For 12 crystals of four elements I have put together the volume per atom and effective hole mass below. None of these numbers are measured. They come from r2SCAN calculations run in GPAW 26.7.0.

| crystal | structure | volume per atom (Å³) | hole mass (mₑ) |
|---|---|---|---|
| ZrHf2TiO8 | I-42m | 10.9 | 1.646 |
| Mn2SeSO8 | Amm2 | 12.7 | 1.228 |
| BeCdSeS | P3m1 | 21.0 | 0.442 |
| ScAlIn2N4 | Cm | 13.9 | 1.319 |
| Cs2AgBiBr6 | Fm-3m | 36.6 | 0.389 |
| Pb4TeSe2S | I4/mmm | 30.1 | 0.117 |
| CsGeI2Br | P4/mmm | 39.5 | 0.059 |
| ZnBiAsSe | R3m | 29.6 | 0.305 |
| MgCdHgTe3 | P3m1 | 34.8 | 0.216 |
| GaCuSeS | Pmm2 | 20.3 | 0.269 |
| YNbNi2Sn2 | R3m | 19.5 | 0.790 |
| Al2GaAs2P | I-4m2 | 22.1 | 0.252 |

As a rough guide, the crystals whose effective hole mass is larger are mostly the ones whose volume per atom is smaller. The tendency does not hold for Cs2AgBiBr6 and Al2GaAs2P. Although Cs2AgBiBr6 has a larger effective hole mass (0.389 mₑ against 0.252 mₑ), its volume per atom (36.6 Å³) is larger than that of Al2GaAs2P (22.1 Å³). ZrHf2TiO8 has the largest effective hole mass in the table, at 1.646 mₑ. The smallest effective hole mass belongs to CsGeI2Br, at 0.059 mₑ.

Calculations of this sort don't establish that each crystal can be made, and some of them exist only on paper.